The table lists the mean nearest-neighbour distance and Fermi velocity of 8 crystals that contain zinc, calculated with PBEsol in Quantum ESPRESSO 7.5.

| crystal | mean nearest-neighbour distance (Å) | mean Fermi velocity (×10⁵ m/s) |
|---|---|---|
| ZnRuAs2 (R3m) | 2.36 | 3.75 |
| ZnIn (CsCl type) | 2.97 | 15.54 |
| LiZn2Ni (Heusler) | 2.50 | 8.21 |
| Zn2InN (R-3m) | 2.32 | 6.13 |
| MgZnCd2 (Heusler) | 2.90 | 14.09 |
| MgZn2Ag (Heusler) | 2.73 | 12.68 |
| MgZnCu2 (Heusler) | 2.59 | 12.23 |
| Ti2ZnPd (P4/mmm) | 2.69 | 2.73 |

The largest mean nearest-neighbour distance in the table belongs to ZnIn, at 2.97 Å, and the smallest mean nearest-neighbour distance to Zn2InN, at 2.32 Å. On the whole, the Fermi velocity and the mean nearest-neighbour distance rise together, with a higher Fermi velocity mostly matching a larger mean nearest-neighbour distance. A departure from this pattern appears for LiZn2Ni and Ti2ZnPd. The Fermi velocity is higher for LiZn2Ni (8.21 ×10⁵ m/s) than for Ti2ZnPd (2.73 ×10⁵ m/s), yet the mean nearest-neighbour distance is smaller for LiZn2Ni (2.50 Å) than for Ti2ZnPd (2.69 Å).